### Table of density of states near the Fermi level and work function for films with (001) faces that contain nitrogen

For 10 films with (001) faces that contain nitrogen, the table gives the density of states near the Fermi level and work function as calculated with PBE in VASP. Structural relaxation had been carried out separately, with PBEsol.

```
crystal       crystal structure    film  DOS within 0.2 eV of the Fermi level (states/eV per atom)  work function (eV)
ZrN(001)              rock salt  18.2 Å                                                       0.32                2.23
Zr3CN2(001)              I4/mmm  20.8 Å                                                       0.25                2.35
ZrTi4N5(001)               I4/m   8.6 Å                                                       0.47                2.60
TiN(001)              rock salt  16.8 Å                                                       0.42                2.90
Ti3CN2(001)                Immm  18.0 Å                                                       0.38                2.91
HfTi4N5(001)               Immm   7.6 Å                                                       0.53                3.01
Ti2NbN3(001)             I4/mmm  19.2 Å                                                       0.44                3.18
Ti4VCN4(001)               Immm  22.3 Å                                                       0.44                3.31
Hf3C2N(001)                Immm  19.4 Å                                                       0.26                3.69
Ti2CN(001)                 Pmmn  18.1 Å                                                       0.33                3.83
```

No clear relation between work function and density of states near the Fermi level emerges from the table. For the 7 crystals that contain titanium, the density of states near the Fermi level averages 0.43 states/eV per atom. The remaining crystals average 0.28 states/eV per atom. In the table, the highest density of states near the Fermi level belongs to HfTi4N5(001) (0.53 states/eV per atom) and the lowest density of states near the Fermi level to Zr3CN2(001) (0.25 states/eV per atom).